# Table of minimum optical phonon frequency, density, maximum zone-centre phonon frequency without LO shift and volume per atom for crystals of two elements

This table holds calculated minimum optical phonon frequency, density, maximum zone-centre phonon frequency without LO shift and volume per atom for 12 crystals of two elements. I ran the calculations in MACE at the MACE-MPA-0+D3(BJ) level.

```
crystal,structure,min. optical phonon at Γ (cm⁻¹),density (g/cm³),"max. phonon at Γ, no LO shift (cm⁻¹)",volume per atom (Å³)
RuGe,P2_13,124.3,10.18,290.8,14.16
HfSe2,CdI2 type,121.6,7.79,212.4,23.91
InF3,ReO3 type,111.7,3.87,520.8,18.43
HfO2,rutile,98.0,9.27,765.4,12.57
Bi2Te3,R-3m,43.0,7.85,156.0,33.88
CuCl,wurtzite,29.0,4.36,266.2,18.85
GaS,P6_3/mmc,24.7,3.83,356.4,22.09
MoS2,P6_3/mmc,23.2,4.99,489.5,17.76
WSe2,P6_3/mmc,22.5,9.18,298.4,20.60
Sb2Te3,Pnma,10.8,6.41,157.2,32.44
TiS5,Cmcm,-65.9,2.81,525.6,20.50
PS2,C2/m,-168.3,2.47,448.3,21.34
```

I find that a higher maximum zone-centre phonon frequency without LO shift usually goes with a smaller volume per atom here. The tendency does not hold for TiS5 and RuGe. The maximum zone-centre phonon frequency without LO shift of TiS5 is higher (525.6 cm⁻¹ against 290.8 cm⁻¹), but its volume per atom (20.50 Å³) is larger than that of RuGe (14.16 Å³). The volume per atom ranges from 12.57 Å³ for HfO2 to 33.88 Å³ for Bi2Te3.

In the phonon table, negative frequencies stand for imaginary ones. An imaginary frequency means that the structure is not stable in this form.